The table lists the volume per atom, band gap and minimum optical phonon frequency of 9 crystals that contain bromine, calculated with PBE in SIESTA.

| crystal | volume per atom (Å³) | band gap (eV) | min. optical phonon at Γ (cm⁻¹) |
|---|---|---|---|
| ZrBrCl (P4/nmm) | 23.08 | 0.000 | −123 |
| LuCuBrN (P3m1) | 18.81 | 1.659 | −32 |
| Cs3Rb2I3Br2 (I4/mmm) | 50.32 | 3.817 | 16 |
| Tl3Br2Cl (P-6m2) | 37.68 | 2.243 | 21 |
| Cs2YCuBr6 (Fm-3m) | 33.14 | 2.369 | 22 |
| Zn2SbBr (R-3m) | 23.51 | 0.000 | 27 |
| Zn2BiBr (R-3m) | 24.79 | 0.000 | 29 |
| Cu2SbBr (R-3m) | 19.90 | 0.000 | 29 |
| KTlBr2 (P-3m1) | 37.03 | 3.316 | 39 |

There is a broad tendency for the band gap and the volume per atom to rise together, with some exceptions. LuCuBrN and Zn2SbBr run against this trend. The band gap of LuCuBrN is larger (1.659 eV versus 0.000 eV), while its volume per atom is smaller (18.81 Å³ versus 23.51 Å³). Convention used here: a negative phonon frequency is an imaginary one. A structure with such a frequency is not stable in this form.